Consider the 15 films with (110) faces in the table below, whose density of states near the Fermi level, surface energy and mean nearest-neighbour distance have been obtained from LDA calculations run in VASP 6.6.1.

```
crystal        crystal structure    film  DOS within 0.2 eV of the Fermi level (states/eV per atom)  surface energy (J/m²)  mean nearest-neighbour distance (Å)
InIrBi(110)         half-Heusler  11.4 Å                                                      0.549                  0.975                                 2.73
CoNiSiSn(110)               P4mm   4.5 Å                                                      0.868                  1.103                                 2.32
Si2Sn(110)              I4_1/amd   8.7 Å                                                      0.509                  1.159                                 2.48
Cr3Te(110)                 Fm-3m   4.2 Å                                                      1.339                  1.179                                 2.20
Co2NiSi6(110)               Immm  12.2 Å                                                      0.307                  1.694                                 2.27
CoCuAg(110)                 I4mm   3.7 Å                                                      0.729                  1.700                                 2.38
VN(110)              zinc blende  10.8 Å                                                      0.812                  1.953                                 1.84
MnRh(110)              CsCl type  16.7 Å                                                      0.999                  2.413                                 2.52
Fe2CoNi(110)              P4/mmm   8.1 Å                                                      0.983                  2.423                                 2.35
W3Si4Ge2(110)               C2/m   7.6 Å                                                      0.471                  2.519                                 2.52
TaC(110)             zinc blende  11.8 Å                                                      0.402                  2.607                                 2.04
FeCo(110)              CsCl type   7.8 Å                                                      0.832                  2.812                                 2.35
ZrN(110)               rock salt   4.8 Å                                                      0.593                  3.179                                 2.20
Mo(110)                      bcc   8.8 Å                                                      0.944                  3.252                                 2.63
HfC(110)               rock salt   8.1 Å                                                      0.441                  4.093                                 2.22
```

No clear connection between the surface energy and the mean nearest-neighbour distance can be read from these values. Taking the 4 crystals that contain silicon as one group, we find a mean surface energy of 1.619 J/m², and for all other crystals 2.417 J/m². Of all the crystals in the table, HfC(110) has the highest surface energy, 4.093 J/m², and InIrBi(110) the lowest, 0.975 J/m².